Here we list 12 crystals of space group P-3m1 together with their formation energy, volume per atom and elastic constant C11. The values are results of PET-OMat-S calculations that we run in UPET.

| crystal | formation energy (eV/atom) | volume per atom (Å³) | C11 (GPa) |
|---|---|---|---|
| MnCo2RuPb2 | 0.38 | 15.85 | 207.10 |
| Ag2Pb3 | 0.09 | 27.65 | 54.42 |
| AlIn2Sb3 | 0.05 | 27.38 | 54.70 |
| Au3Pd4Sn2 | −0.05 | 20.84 | 87.74 |
| Fe2Ni9Pt | −0.07 | 11.41 | 332.27 |
| SrZn2Si2 | −0.09 | 22.23 | 73.41 |
| MnCoTe2 | −0.10 | 19.95 | 88.15 |
| YZn2Si2 | −0.30 | 19.53 | 137.00 |
| TaRuN2 | −0.31 | 10.45 | 350.01 |
| Cd2SnTe2Se | −0.34 | 28.27 | 72.56 |
| BaCd2Sb2 | −0.53 | 33.66 | 63.20 |
| TiTa5C6 | −0.70 | 11.07 | 536.55 |

As a rule, where the volume per atom is larger, the elastic constant C11 is lower. One departure is seen for Cd2SnTe2Se, whose volume per atom of 28.27 Å³ is larger than the 27.38 Å³ of AlIn2Sb3, while its elastic constant C11 of 72.56 GPa is higher than the 54.70 GPa of AlIn2Sb3.